Listed are 16 films with (101) faces together with their work function and density of states near the Fermi level. The numbers come from calculations with LDA, run in VASP 6.6.1. The crystal structures were relaxed beforehand with r2SCAN, a different method from the one used for the values here.

| crystal | crystal structure | film | work function (eV) | DOS within 0.2 eV of the Fermi level (states/eV per atom) |
|---|---|---|---|---|
| Zr2Fe(101) | I4/mcm | 6.3 Å | 3.996 | 1.421 |
| Sc2Sb(101) | P4/nmm | 14.7 Å | 2.937 | 1.335 |
| Zr2Rh(101) | I4/mcm | 10.5 Å | 3.971 | 1.298 |
| Zr2Ir(101) | I4/mcm | 6.4 Å | 4.065 | 1.211 |
| NbRh(101) | P4/mmm | 6.8 Å | 4.928 | 1.198 |
| Nb2Ni(101) | I4/mcm | 11.4 Å | 4.382 | 1.196 |
| NiMo2(101) | I4/mcm | 7.4 Å | 4.847 | 1.145 |
| Cr2In(101) | I4/mmm | 8.6 Å | 3.991 | 0.760 |
| IrO2(101) | rutile | 5.2 Å | 5.641 | 0.727 |
| CuO(101) | P4_2/mmc | 7.6 Å | 5.758 | 0.711 |
| CrAl(101) | P4/nmm | 10.6 Å | 4.105 | 0.710 |
| Sc3AuRu2(101) | P4/mmm | 12.3 Å | 3.653 | 0.560 |
| Al2Cu(101) | I4/mcm | 3.8 Å | 4.639 | 0.534 |
| CoCuSn4(101) | P4/mmm | 14.4 Å | 4.456 | 0.511 |
| La2BiTe(101) | I4_1/amd | 11.6 Å | 3.524 | 0.484 |
| Al3Ru2(101) | I4/mmm | 12.0 Å | 4.251 | 0.400 |

- There is no clear trend linking the work function to the density of states near the Fermi level in this set.
- Of all entries, Zr2Fe(101) has the highest density of states near the Fermi level (1.421 states/eV per atom) and Al3Ru2(101) has the lowest density of states near the Fermi level (0.400 states/eV per atom).
- With a work function of 4.065 eV, Zr2Ir(101) is close to Cr2In(101) at 3.991 eV. Their densities of states near the Fermi level are not close, though, at 1.211 states/eV per atom and 0.760 states/eV per atom.